Computed band gaps for a set of crystals of three elements

Using SIESTA at the vdW-DF-cx level, we have calculated the band gaps of 10 crystals of three elements. The results are collected in the table below. The crystal structures had previously been relaxed with PBE+D3(BJ). Values of the mean atomic mass are derived from the formula rather than from the calculations.

```
crystal,structure,mean atomic mass (u),band gap (eV)
TaNb2Se6,C2/m,93.40,0.0
GeSeS,P2_1/m,61.22,0.0
AlB7P8,P-6m2,21.90,0.0
AlB7As8,P-6m2,43.88,0.0
AlGa7P8,P-6m2,47.68,0.2
MoSeS,P-3m1,68.99,0.6
ZrHf3S8,C2/m,73.60,0.7
Sn3Se2S4,Cm,71.37,0.8
W4Se3S5,Pm,94.38,0.8
AlB7N8,P-6m2,13.42,3.2
```

The mean atomic mass and the band gap do not appear to be related in any systematic way here.